Electron affinity, band gap and ionisation energy across films with (11-20) faces

The electron affinity, band gap and ionisation energy in this table come from r2SCAN+D3(BJ)-ATM calculations in the unnamed code and cover 7 films with (11-20) faces. Structure relaxation was done earlier with PBE, and I kept those structures here.

```
crystal             crystal structure             film  electron affinity (eV)  band gap (eV)  ionisation energy (eV)
ZnHg2SeS2(11-20)                 P3m1           10.4 Å                     4.8           1.04                    5.80
Ga5As4P(11-20)                    R3m            6.0 Å                     4.7           0.60                    5.33
CsKPtBr3Cl3(11-20)                R3m            3.7 Å                     4.5           2.31                    6.83
Al2Ga3AsP4(11-20)                 R3m            7.9 Å                     4.1           1.57                    5.71
AlIn4Sb3N2(11-20)                 R3m            4.1 Å                     3.9           1.35                    5.21
Ge3Sn(11-20)                      R3m  8.5 Å, H-capped                     3.7           0.90                    4.65
MgZn3Se2S2(11-20)                P3m1            4.0 Å                     3.1           3.34                    6.41
```

Of all entries, CsKPtBr3Cl3(11-20) has the highest ionisation energy, at 6.83 eV, and Ge3Sn(11-20) has the lowest, at 4.65 eV. I see a general tendency for a higher ionisation energy to go with a larger band gap. One case against the trend: for ZnHg2SeS2(11-20) the ionisation energy is 5.80 eV and the band gap is 1.04 eV, for Al2Ga3AsP4(11-20) the ionisation energy is 5.71 eV and the band gap is 1.57 eV. The higher ionisation energy here comes with the smaller band gap.